## In-plane Young's modulus and mean nearest-neighbour distance for a set of single layers

We report here the in-plane Young's modulus and mean nearest-neighbour distance of 8 single layers. Each value comes from a PET-OMat-S+D3(BJ) calculation run in UPET.

```
crystal  in-plane Young's modulus (N/m)  mean nearest-neighbour distance (Å)
Y2Te3                              54.9                                3.010
CdI2                               23.5                                3.007
SnSeS                              60.4                                2.630
AlGaTe2                            57.3                                2.581
GeSeS                              61.8                                2.478
PtSeS                              60.4                                2.443
Al2SeS                             74.4                                2.387
BAs                               114.2                                1.951
```

Of all entries, BAs shows the smallest mean nearest-neighbour distance, 1.951 Å, and Y2Te3 the largest, 3.010 Å. The in-plane Young's modulus and the mean nearest-neighbour distance tend to move in opposite directions: a higher in-plane Young's modulus usually comes with a smaller mean nearest-neighbour distance. Against this trend, Y2Te3 has a higher in-plane Young's modulus than CdI2 (54.9 N/m versus 23.5 N/m), and still the mean nearest-neighbour distance of Y2Te3 is larger: 3.010 Å against 3.007 Å.